Computed values of formation energies for crystals that contain silicon

For this report I calculated the formation energies of 9 crystals that contain silicon with r2SCAN, using VASP, and the results are collected in the table. The mean atomic mass in the table is not a result of my calculations. It follows directly from the formula of each crystal.

```
crystal           mean atomic mass (u)  formation energy (eV/atom)
Si5Ge5Pb2 (P3m1)                 76.50                       0.184
Si12Ge3Sn (R3m)                  42.10                       0.053
TaW3Si4Ge4 (Cm)                  94.61                      -0.118
CoMoSi4 (R-3m)                   44.54                      -0.208
ZrHfW2Si4 (Pm)                   93.72                      -0.377
CoNi3Si8 (Pm-3m)                 38.31                      -0.404
PtSi3P2 (P1)                     56.88                      -0.459
Zr3Si (P4_2/n)                   75.44                      -0.606
ZrTiSi2 (P2_1/m)                 48.82                      -0.855
```

I also checked whether the mean atomic mass depends on the formation energy, but the values in the table show no clear link. The formation energy ranges from -0.855 eV/atom for ZrTiSi2 to 0.184 eV/atom for Si5Ge5Pb2.